The table lists density, formation energy, mean nearest-neighbour distance and Fermi velocity for 7 crystals that contain titanium. All values are calculated with vdW-DF-C09 in SIESTA.

| crystal | structure | density (g/cm³) | formation energy (eV/atom) | mean nearest-neighbour distance (Å) | mean Fermi velocity (×10⁵ m/s) |
|---|---|---|---|---|---|
| TiSi | rock salt | 3.89 | -0.4757 | 2.5303 | 3.48 |
| TiSi | NiAs type | 4.26 | -0.5812 | 2.6578 | 4.91 |
| TiGe | NiAs type | 5.66 | -0.4578 | 2.6107 | 3.22 |
| TiVGe2 | Cmmm | 6.76 | -0.3129 | 2.5466 | 3.13 |
| TiNbN2 | P-6m2 | 6.88 | -1.8153 | 2.1702 | 2.43 |
| TiRh | CsCl type | 8.58 | -0.7570 | 2.6665 | 3.57 |
| HfTiGe2 | Cmmm | 8.95 | -0.5224 | 2.6450 | 3.73 |

Mean nearest-neighbour distance ranges from 2.1702 Å for TiNbN2 to 2.6665 Å for TiRh. Mean nearest-neighbour distance and Fermi velocity tend to rise together in this table.

TiGe and TiSi (rock salt) go against this. TiGe has the larger mean nearest-neighbour distance (2.6107 Å against 2.5303 Å) but a lower Fermi velocity (3.22 ×10⁵ m/s against 3.48 ×10⁵ m/s). For TiSi (NiAs type) and HfTiGe2, mean nearest-neighbour distance is nearly equal at 2.6578 Å and 2.6450 Å, yet Fermi velocity is 4.91 ×10⁵ m/s and 3.73 ×10⁵ m/s.